For 8 crystals that contain oxygen, the table gives the formation energy and band gap as calculated with PBE. The calculations were run in CP2K 2026.2. Unlike the other columns, the mean atomic mass needs no calculation, since it is fixed by the formula alone.

```
crystal,structure,formation energy (eV/atom),mean atomic mass (u),band gap (eV)
Ti2As2O,Cmcm,-1.2053,52,0.0
SrMnFeBiO6,R3,-1.7745,50,0.4
Zr2SiO3,P-6m2,-1.8581,43,0.0
KCrP2O7,C2,-2.1822,24,2.0
Mg4ZnO5,Immm,-2.3395,24,3.0
NaLiV2O6,C2/c,-2.3444,23,3.0
La2CuO4,Cmce,-2.5066,58,0.0
CaZrNbPbO6,F-43m,-2.5392,53,0.0
```

Looking at the formation energy column, Ti2As2O comes out on top with -1.2053 eV/atom and CaZrNbPbO6 at the bottom with -2.5392 eV/atom. There is no clear connection here between the formation energy and the mean atomic mass. The band gaps obtained with PBE usually fall below those found in measurements. It should be kept in mind that some of these crystals exist only on paper, and calculations of this kind cannot show whether all of them can be made.